## Calculated values of ionisation energy, electron affinity and band gap: films with (001) faces

The table lists the ionisation energy, electron affinity and band gap of 6 films with (001) faces, calculated with PBE+D3(BJ) in GPAW 26.7.0. The geometries come from an earlier relaxation with PBE.

| crystal | crystal structure | film | ionisation energy (eV) | electron affinity (eV) | band gap (eV) |
|---|---|---|---|---|---|
| AlInO3(001) | C2/m | 17.6 Å | 6.30 | 5.44 | 0.87 |
| GeO2(001) | rutile | 7.3 Å | 7.03 | 6.60 | 0.43 |
| SnO2(001) | rutile | 9.7 Å | 6.25 | 5.97 | 0.28 |
| Ge3SeO5(001) | – | 11 Å, Se at the surface | 6.32 | 5.07 | 1.25 |
| SiO2(001) | rutile | 6.7 Å | 6.90 | 4.55 | 2.35 |
| RbF(001) | rock salt | 17.2 Å | 5.68 | 0.81 | 4.88 |

Crystals with a larger band gap generally have a smaller electron affinity, though not without exception. Compare GeO2(001) and SnO2(001): the band gap is larger for GeO2(001) (0.43 eV as opposed to 0.28 eV), yet the electron affinity of GeO2(001) is larger, at 6.60 eV against 5.97 eV. In terms of electron affinity, GeO2(001) comes top with 6.60 eV and RbF(001) bottom with 0.81 eV.